**Calculated lattice parameter a and density of crystals of the CsCl type**

The following table reports calculated lattice parameter a and density for 15 crystals of the CsCl type, obtained with CHGNet 0.3.0 in the chgnet package. The mean atomic mass is determined by the composition and is therefore not an outcome of the calculations.

```
crystal  a (Å)  mean atomic mass (u)  density (g/cm³)
BaCd     4.297                124.87             5.23
SrCd     4.076                100.02             4.90
CaCd     3.864                 76.24             4.39
LaAg     3.838                123.39             7.25
CaHg     3.819                120.33             7.17
LuAu     3.533                185.97            14.00
ScPt     3.305                120.02            11.04
TiZn     3.149                 56.62             6.02
IrRu     3.082                146.64            16.63
VRu      3.013                 76.01             9.23
AlRu     2.999                 64.03             7.89
TiCo     2.982                 53.40             6.69
MnAl     2.955                 40.96             5.27
ZnNi     2.889                 62.04             8.54
GaCo     2.882                 64.33             8.92
```

A larger lattice parameter a is, for most of the crystals, accompanied by a higher mean atomic mass. This trend is not without exceptions. CaCd has a larger lattice parameter a than IrRu (3.864 Å against 3.082 Å), yet its mean atomic mass is lower (76.24 u against 146.64 u). Averaged over the 3 crystals that contain cadmium, the lattice parameter a is 4.079 Å, against 3.204 Å for the others.